### Minimum optical phonon frequency, Debye temperature and maximum zone-centre phonon frequency without LO shift of crystals that contain tantalum

This table holds minimum optical phonon frequency, Debye temperature and maximum zone-centre phonon frequency without LO shift for 12 crystals that contain tantalum. The values come from PBEsol calculations run in the unnamed code.

\begin{tabular}{lrrr}
\hline
crystal & min. optical phonon at Γ (cm⁻¹) & elastic Debye temperature (K) & max. phonon at Γ, no LO shift (cm⁻¹) \\
\hline
TaNb2VC4 (I-4m2) & 180.27 & 728.5 & 684.04 \\
HfTaNbC3 (Imm2) & 141.37 & 630.6 & 648.70 \\
TaAl3 (I4/mmm) & 162.65 & 521.0 & 360.34 \\
Sr3TaAl3Si2O14 (P321) & 74.12 & 480.2 & 976.22 \\
TaCo2 (cubic Laves) & -66.57 & 462.2 & 375.49 \\
Ta2NbSiC4 (P3m1) & 66.49 & 427.9 & 729.53 \\
TaNbC2 (P-6) & 99.14 & 422.0 & 785.40 \\
TaW7 (Cmmm) & 48.46 & 361.3 & 219.57 \\
TaW6 (Fmmm) & 55.89 & 360.5 & 218.32 \\
TaPtMo2 (P4\_2/mmc) & 38.87 & 341.6 & 269.50 \\
TaV6 (I4/mmm) & 43.85 & 297.1 & 274.56 \\
TaAg5 (C2/m) & 71.45 & 257.1 & 180.77 \\
\hline
\end{tabular}

The Debye temperature and the maximum zone-centre phonon frequency without LO shift tend to rise together: a higher Debye temperature usually comes with a higher maximum zone-centre phonon frequency without LO shift. An exception appears with TaAl3 (Debye temperature 521.0 K, maximum zone-centre phonon frequency without LO shift 360.34 cm⁻¹) and TaNbC2 (Debye temperature 422.0 K, maximum zone-centre phonon frequency without LO shift 785.40 cm⁻¹): the crystal with the higher Debye temperature, TaAl3, has the lower maximum zone-centre phonon frequency without LO shift.

One point on the frequencies listed: a negative number marks an imaginary frequency, and that means the crystal is not stable in the structure shown.